# Crystals of three elements: shear modulus, elastic constant C11, band gap and elastic constant C12

The shear modulus, elastic constant C11, band gap and elastic constant C12 were calculated for 10 crystals of three elements. The method is r2SCAN. The program is the unnamed code.

```
crystal,structure,shear modulus (GPa),C11 (GPa),band gap (eV),C12 (GPa)
Ta3NbC4,P4/mmm,219.20,611.77,0.000,255
Al3InN4,Pm-3m,176.86,391.48,2.731,172
AlIn3N4,R-3m,114.82,365.35,1.283,142
Y3AlN4,R-3m,94.41,310.39,0.778,138
ZrHf3N4,Pm-3m,164.35,596.25,0.000,120
WMoC,I4_1md,187.71,677.08,0.000,117
LiGa2Rh,Heusler,41.37,139.25,0.000,116
ThIn4C4,I4/m,50.61,209.56,0.426,104
Ti3SiC2,P6_3/mmc,150.19,383.92,0.000,90
InAlN2,P4/mmm,143.88,446.37,1.871,59
```

Knowing the elastic constant C11 does not help to predict the band gap in this set. Al3InN4 and Ti3SiC2 are close in elastic constant C11 (391.48 GPa and 383.92 GPa). They are far apart in band gap (2.731 eV and 0.000 eV).